For 8 crystals that contain oxygen, the maximum atomic spin moment, volume per atom and formation energy were computed with PBE+U, using VASP. The results are given in the table.

| crystal | structure | max. spin moment of an atom (μB) | volume per atom (Å³) | formation energy (eV/atom) |
|---|---|---|---|---|
| LiCo11O17 | R3m | 2.65 | 11.3 | -1.306 |
| VZnCuO4 | P4_122 | 1.10 | 10.9 | -1.783 |
| Sr5ScMn2O10 | I4/mmm | 3.52 | 14.2 | -2.846 |
| VTlCoO4 | Cm | 2.71 | 12.6 | -1.684 |
| RbVGe3O9 | P-6c2 | 0.00 | 15.4 | -2.164 |
| BaCr2Bi2O7 | C2 | 2.85 | 18.5 | -1.985 |
| Na5CrNi4O10 | R-3m | 2.96 | 10.4 | -1.520 |
| Ba2FeSi2O7 | P-42_1m | 3.73 | 15.9 | -3.130 |

The formation energy ranges from -3.130 eV/atom for Ba2FeSi2O7 to -1.306 eV/atom for LiCo11O17. The volume per atom and the formation energy tend to move in opposite directions here: a larger volume per atom usually comes with a lower formation energy. The trend does not hold for BaCr2Bi2O7 and Sr5ScMn2O10. The volume per atom is 18.5 Å³ for BaCr2Bi2O7 and 14.2 Å³ for Sr5ScMn2O10, while the formation energy is -1.985 eV/atom and -2.846 eV/atom respectively, so the formation energy of BaCr2Bi2O7 is higher.